### Poisson's ratio and Grüneisen parameter of crystals of space group Pm from calculation

Calculations with PBEsol in VASP 6.6.1 supplied the Poisson's ratio and Grüneisen parameter shown here for 9 crystals of space group Pm.

| crystal | Poisson's ratio | Grüneisen parameter at 300 K |
|---|---|---|
| Al3InP4 | 0.287 | 0.50 |
| Al3InAs4 | 0.282 | 0.56 |
| GaAl3As4 | 0.270 | 0.59 |
| GaAl3N4 | 0.256 | 0.79 |
| Al3InN4 | 0.276 | 0.81 |
| Fe2Se3S | 0.201 | 1.51 |
| BaSr3Br2N2 | 0.270 | 1.52 |
| Sr3CaBr2N2 | 0.250 | 1.55 |
| SrCa3Br2N2 | 0.243 | 1.56 |

Crystals with a higher Poisson's ratio mostly have a smaller Grüneisen parameter, though there are exceptions. Consider Sr3CaBr2N2 and Fe2Se3S. Although the Poisson's ratio of Sr3CaBr2N2 is higher (0.250 against 0.201), its Grüneisen parameter is larger: 1.55 against 1.51. For Al3InN4 0.81, Al3InP4 0.50, Al3InAs4 0.56, where one element moves down its group, the Grüneisen parameter does not move consistently one way.